Computed band gaps for a set of crystals that contain lanthanum

The following table contains calculated values of band gaps for 15 crystals that contain lanthanum. The calculations were carried out in PySCF with PBE. The crystal structures used here had been relaxed beforehand with a different method, r2SCAN. It should be kept in mind that the mean atomic mass follows from the formula and is not a result of the calculations.

| crystal | band gap (eV) | mean atomic mass (u) |
|---|---|---|
| LaSc2AlO6 (P-3m1) | 3.10 | 35.2 |
| KLaTi2O6 (Fm-3m) | 1.70 | 37.0 |
| LaYSc2O6 (P-3m1) | 3.23 | 41.4 |
| LaYSc2O6 (P4/mmm) | 2.52 | 41.4 |
| LaAlO3 (cubic perovskite) | 3.33 | 42.8 |
| LaAlO3 (R-3c) | 3.81 | 42.8 |
| LaNbO4 (P-4m2) | 1.34 | 49.3 |
| LaLuSc2O6 (P-3m1) | 3.09 | 50.0 |
| LaSc2BiO6 (P4/mmm) | 1.74 | 53.4 |
| LaZn3Si2 (P6/mmm) | 0.00 | 65.2 |
| LaP (rock salt) | 0.00 | 84.9 |
| LaZn3SiPb (P6_3/mmc) | 0.00 | 95.1 |
| LaCu2Sn2 (P4/nmm) | 0.00 | 100.7 |
| LaZn3Pb2 (P6/mmm) | 0.00 | 124.9 |
| La2In (P6_3/mmc) | 0.00 | 130.9 |

If LaNbO4 is compared with LaLuSc2O6, almost equal values of mean atomic mass are found, 49.3 u and 50.0 u. The band gap is clearly different, though: 1.34 eV and 3.09 eV. When the crystals are compared in pairs, the one with the higher mean atomic mass usually has the smaller band gap. The trend does not hold everywhere. Compared with KLaTi2O6, LaAlO3 (cubic perovskite) has a higher mean atomic mass (42.8 u against 37.0 u), but its band gap is larger (3.33 eV against 1.70 eV).

It should be kept in mind that such calculations cannot tell whether every crystal listed here can actually be made. Some are known only from calculations.